### Calculated distance to the site's neighbours and substitution energy of point defects in crystals that contain nitrogen

For 10 point defects in crystals that contain nitrogen, distance to the site's neighbours and substitution energy were computed. The method was PBEsol, and the program was Quantum ESPRESSO. The table shows the results.

<table>
<tr><th>crystal</th><th>crystal structure</th><th>defect</th><th>mean distance to neighbours (Å)</th><th>substitution energy (eV)</th></tr>
<tr><td>Ti2AlN</td><td>P6_3/mmc</td><td>O-doped, cell of 32 atoms</td><td>2.09</td><td>-1.120</td></tr>
<tr><td>Li3N</td><td>P6/mmm</td><td>Ni-doped, cell of 32 atoms</td><td>2.11</td><td>1.626</td></tr>
<tr><td>Al3Ga4BAs4N4</td><td>P3m1</td><td>Sb-doped, cell of 32 atoms</td><td>2.51</td><td>1.713</td></tr>
<tr><td>Ga2InN3</td><td>P6_3mc</td><td>Pb-doped, cell of 36 atoms</td><td>2.20</td><td>2.267</td></tr>
<tr><td>Zr3N2</td><td>R-3c</td><td>C-doped, cell of 30 atoms</td><td>2.29</td><td>2.291</td></tr>
<tr><td>HfTiN2</td><td>P4/mmm</td><td>Se-doped, cell of 32 atoms</td><td>2.46</td><td>3.933</td></tr>
<tr><td>ScN</td><td>rock salt</td><td>C-doped, cell of 32 atoms</td><td>2.26</td><td>4.187</td></tr>
<tr><td>GaAlN2</td><td>P-4m2</td><td>C-doped, cell of 32 atoms</td><td>1.95</td><td>4.425</td></tr>
<tr><td>BN</td><td>wurtzite</td><td>C-doped, −0.75% biaxial strain in the (0001) plane, cell of 36 atoms</td><td>1.57</td><td>4.682</td></tr>
<tr><td>ZrHfN2</td><td>P4/nmm</td><td>Cl-doped, cell of 32 atoms</td><td>2.49</td><td>4.785</td></tr>
</table>

The distance to the site's neighbours is largest for Sb-doped Al3Ga4BAs4N4 (2.51 Å) and smallest for C-doped BN (1.57 Å). The distance to the site's neighbours and the substitution energy show no clear relation in this table. Defect energies are given for neutral defects. Atoms are exchanged with the pure elements.